# Worked example: density, mean nearest-neighbour distance and Fermi velocity of crystals of two elements

Here we look at 9 crystals of two elements. Their density, mean nearest-neighbour distance and Fermi velocity were calculated with HISS, using the unnamed plane-wave code, and are collected in the table.

```json
[
  {"crystal": "GaBi (rock salt)", "density (g/cm³)": 8.999, "mean nearest-neighbour distance (Å)": 2.952, "mean Fermi velocity (×10⁵ m/s)": 13.946},
  {"crystal": "GaSb (rock salt)", "density (g/cm³)": 6.828, "mean nearest-neighbour distance (Å)": 2.855, "mean Fermi velocity (×10⁵ m/s)": 12.805},
  {"crystal": "TaN (rock salt)", "density (g/cm³)": 15.549, "mean nearest-neighbour distance (Å)": 2.183, "mean Fermi velocity (×10⁵ m/s)": 12.149},
  {"crystal": "GaAs (rock salt)", "density (g/cm³)": 6.447, "mean nearest-neighbour distance (Å)": 2.651, "mean Fermi velocity (×10⁵ m/s)": 10.112},
  {"crystal": "GaP (rock salt)", "density (g/cm³)": 5.080, "mean nearest-neighbour distance (Å)": 2.544, "mean Fermi velocity (×10⁵ m/s)": 8.712},
  {"crystal": "VW3 (Fm-3m)", "density (g/cm³)": 16.683, "mean nearest-neighbour distance (Å)": 2.690, "mean Fermi velocity (×10⁵ m/s)": 8.521},
  {"crystal": "TaP (rock salt)", "density (g/cm³)": 11.204, "mean nearest-neighbour distance (Å)": 2.504, "mean Fermi velocity (×10⁵ m/s)": 8.194},
  {"crystal": "TiW3 (Fm-3m)", "density (g/cm³)": 15.916, "mean nearest-neighbour distance (Å)": 2.728, "mean Fermi velocity (×10⁵ m/s)": 6.823},
  {"crystal": "W3Mo (Fm-3m)", "density (g/cm³)": 17.187, "mean nearest-neighbour distance (Å)": 2.729, "mean Fermi velocity (×10⁵ m/s)": 6.780}
]
```

In this table, the mean nearest-neighbour distance and the Fermi velocity show no clear relation. The mean nearest-neighbour distance ranges from 2.183 Å for TaN up to 2.952 Å for GaBi.